The table lists the net spin moment per atom and band gap of 8 crystals that contain oxygen, calculated with HSEsol in VASP 6.6.1. Crystal structures were relaxed beforehand with r2SCAN.

| crystal | net moment per atom (μB) | band gap (eV) |
|---|---|---|
| CoO (rock salt) | 1.5 | 0.000 |
| TiNbO4 (I-4m2) | 0.1 | 0.000 |
| NbVSn2O8 (Immm) | 0.2 | 1.960 |
| Ba2MnWO6 (Fm-3m) | 0.5 | 2.341 |
| Fe2Se3O9 (P6_3/m) | 0.7 | 2.866 |
| VCrO4 (Cmcm) | 0.5 | 3.016 |
| V2Si2O7 (Fd-3m) | 0.4 | 3.469 |
| Sr2NiWO6 (Fm-3m) | 0.2 | 3.732 |

The data give no consistent trend linking net spin moment per atom to band gap.